## Table: density of states near the Fermi level and distance to the site's neighbours for point defects in crystals that contain scandium

The table lists 10 point defects in crystals that contain scandium. For each, the density of states near the Fermi level and distance to the site's neighbours come from PBEsol calculations run in VASP 6.6.1.

| crystal | crystal structure | defect | DOS within 0.4 eV of the Fermi level (states/eV per atom) | mean distance to neighbours (Å) |
|---|---|---|---|---|
| Sc | hcp | Ti-doped, cell of 36 atoms | 1.7 | 3.1549 |
| Sc2Al | P6_3/mmc | 16.7% In | 1.1 | 3.1077 |
| ScRu | CsCl type | Ta-doped, cell of 32 atoms | 0.8 | 2.6785 |
| ScTe | P6_3/mmc | 6.25% Cl | 0.7 | 3.0217 |
| LaScAl4 | Pmma | Ga-doped, cell of 24 atoms | 0.6 | 2.7153 |
| Sr2Sc2As2C | P-6m2 | Ge-doped, cell of 28 atoms | 0.4 | 2.7030 |
| ThSc3As4 | Pm-3m | 25% Sn | 0.3 | 2.8552 |
| ScTaB4 | Pmmm | 12.5% P | 0.3 | 1.9431 |
| ScP | rock salt | 25% Zr | 0.2 | 2.6220 |
| YSc5N6 | P-3m1 | Ca-doped, cell of 36 atoms | 0.1 | 2.3777 |

In most cases, the crystal with the higher density of states near the Fermi level also has the larger distance to the site's neighbours. Ta-doped ScRu and ThSc3As4 with 25% Sn go against this. The density of states near the Fermi level of Ta-doped ScRu is higher (0.8 states/eV per atom against 0.3 states/eV per atom), but its distance to the site's neighbours is smaller (2.6785 Å against 2.8552 Å). Of the crystals in the table, Ti-doped Sc has the highest density of states near the Fermi level, 1.7 states/eV per atom, and Ca-doped YSc5N6 the lowest density of states near the Fermi level, 0.1 states/eV per atom.